I run PBEsol calculations in the unnamed plane-wave code for 16 point defects in crystals that contain gallium, and the table shows the resulting maximum shift of a host atom, outward shift of the neighbours and defect formation energy.

```
crystal,crystal structure,defect,max. shift of a host atom (Å),mean outward shift of neighbours (Å),defect formation energy (eV)
Al3Ga2InN6,Pm,"N-on-Al antisite (site 3 of 3), cell of 24 atoms",0.237,0.10,8.37
LaGaSe2O,Pca2_1,"O vacancy, cell of 39 atoms",0.575,0.19,5.30
Al3GaAs3P,Pm,"Al vacancy (next to 4 As), cell of 31 atoms",0.309,-0.29,3.85
Ga2Se3,I4_1md,"Se-on-Ga antisite, cell of 40 atoms",0.495,0.17,3.81
Ga3AlAs4,P-4m2,"Ga vacancy (site 2 of 2), +1% biaxial strain in the (001) plane, cell of 31 atoms",0.238,-0.23,3.33
Rb4VGaF12,P-3m1,"F vacancy (1-fold site), cell of 35 atoms",0.781,0.16,3.09
AlGa3In2N6,P3m1,"N vacancy (site 3 of 6), cell of 47 atoms",0.290,-0.05,2.62
Ga2Ag2Te3S,C2,"Ga vacancy, cell of 31 atoms",0.361,-0.23,2.43
Ga4Sb3As,P-43m,"Sb-on-Ga antisite, cell of 32 atoms",0.471,0.25,1.75
Al2Ga3InSb6,Cm,"Sb-on-Ga antisite (site 2 of 2), cell of 36 atoms",0.359,0.26,1.58
Ga7Pt3,Im-3m,"Ga vacancy (7-fold site), cell of 39 atoms",0.282,-0.02,1.32
Hf3Ti2Ga3,P6_3/mcm,"Ga-on-Hf antisite, cell of 32 atoms",0.122,0.01,0.78
Ga2SbAs,P-4m2,"Sb-on-As antisite, cell of 32 atoms",0.140,0.12,0.37
AlGa2InSb4,Pmm2,"In-on-Ga antisite (site 2 of 2), cell of 32 atoms",0.123,0.12,0.13
Ga2InAsP2,Imm2,"Ga-on-In antisite, cell of 30 atoms",0.139,-0.14,-0.33
AlGaO3,R32,"Al-on-Ga antisite, cell of 40 atoms",0.064,-0.05,-2.92
```

The defect formation energy ranges from −2.92 eV for the Al-on-Ga antisite in AlGaO3 up to 8.37 eV for the N-on-Al antisite in Al3Ga2InN6. As a rule, though not a strict one, a crystal with a higher defect formation energy also has a larger maximum shift of a host atom. Compare the N-on-Al antisite in Al3Ga2InN6 with the Sb-on-Ga antisite in Ga4Sb3As. The defect formation energy is 8.37 eV for the N-on-Al antisite in Al3Ga2InN6 and 1.75 eV for the Sb-on-Ga antisite in Ga4Sb3As. The maximum shift of a host atom is 0.237 Å and 0.471 Å. So the N-on-Al antisite in Al3Ga2InN6 has the higher defect formation energy and yet the smaller maximum shift of a host atom. The defect energies are for neutral defects, with atoms exchanged with the pure elements.